For 10 crystals that contain nitrogen we have calculated the minimum direct gaps with RPBE+D3, using GPAW 26.7.0, and the results are collected in the following table. The crystal structures used here had been relaxed beforehand with PBE+D3(BJ). Unlike the other columns, the mean atomic mass is not calculated but simply read off from the formula.

| crystal | structure | minimum direct gap (eV) | mean atomic mass (u) |
|---|---|---|---|
| AlB5N6 | P-6m2 | 2.683 | 13.8 |
| AlB3N4 | Pmm2 | 2.810 | 14.4 |
| AlB5P3N3 | C2 | 1.881 | 18.0 |
| GaB5P2N4 | Amm2 | 0.843 | 20.1 |
| AlB5As3N3 | C2 | 1.577 | 29.0 |
| AlBAsN | P-6m2 | 0.619 | 31.7 |
| AlGa5N6 | P-6m2 | 1.927 | 38.3 |
| AlB5Sb3N3 | C2 | 0.898 | 40.7 |
| GaBAsN | P-6m2 | 0.667 | 42.4 |
| InBAsN | P-6m2 | 0.731 | 53.6 |

In the table, AlB3N4 has the largest minimum direct gap and AlBAsN the smallest, with values of 2.810 eV and 0.619 eV respectively. We can see a general tendency here: where the minimum direct gap is larger, the mean atomic mass is mostly lower. AlGa5N6 is one case that doesn't fit. Its minimum direct gap of 1.927 eV is larger than the 0.843 eV of GaB5P2N4. Its mean atomic mass of 38.3 u is higher than the 20.1 u of GaB5P2N4.